On the distance to the site's neighbours and substitution energy of point defects in crystals that contain oxygen

The table below lists the distance to the site's neighbours and substitution energy of 8 point defects in crystals that contain oxygen, as calculated with r2SCAN in the unnamed plane-wave code.

```
crystal,crystal structure,defect,mean distance to neighbours (Å),substitution energy (eV)
BaFeO3,P6_3/mmc,"Mn-doped, cell of 30 atoms",1.9147,-1.934
SrCuO2,P4/mmm,"F-doped, cell of 32 atoms",2.0787,-1.711
Mg3Nb6O11,P-3m1,"Ta-doped, cell of 40 atoms",2.1131,-0.019
CaWO4,I4_1/a,"Lu-doped, cell of 24 atoms",2.3303,0.365
Ga2O3,C2/m,"Ca-doped, cell of 30 atoms",2.1370,1.247
Na3InP2O8,C2/m,"Se-doped, cell of 42 atoms",2.1781,4.182
Zn2BiSbO6,R-3,"N-doped, cell of 30 atoms",1.9961,4.491
AlGaO3,R3c,"Ge-doped, cell of 40 atoms",2.0402,6.835
```

Of the crystals in the table, Ge-doped AlGaO3 had the highest substitution energy, at 6.835 eV, and Mn-doped BaFeO3 the lowest, at −1.934 eV. The distance to the site's neighbours and the substitution energy did not appear to be related in any clear way for these crystals.

The defects considered here were neutral. Their energies were calculated for atoms exchanged with the pure elements.